**Maximum atomic spin moment and volume per atom across a set of crystals that contain iridium**

In this section we turn to 10 crystals that contain iridium, whose maximum atomic spin moment and volume per atom were calculated with PBE using VASP and are set out in the table below.

| crystal | structure | max. spin moment of an atom (μB) | volume per atom (Å³) |
|---|---|---|---|
| Sr2V3Ir | P6_3/mmc | 0.0 | 23.6 |
| Co2Ir | I4/mcm | 1.7 | 13.6 |
| Al6CoIr5 | Cmmm | 0.7 | 13.4 |
| CoIr | P-3m1 | 1.8 | 13.0 |
| CoIr3C | P4/mmm | 1.5 | 12.7 |
| Fe2NiIr | P4/mmm | 3.1 | 12.6 |
| VIr4B2P | I4/mcm | 0.9 | 12.2 |
| Ga2Co12IrSn | P4/mmm | 1.5 | 11.9 |
| Co3Ir | Cu3Au type | 1.6 | 11.9 |
| VCrIrC2 | Pnnm | 0.0 | 10.1 |

No clear connection between the maximum atomic spin moment and the volume per atom can be made out in this table. Grouping the crystals shows a mean maximum atomic spin moment of 0.3 μB for the 3 that contain vanadium, set against 1.7 μB for all the others.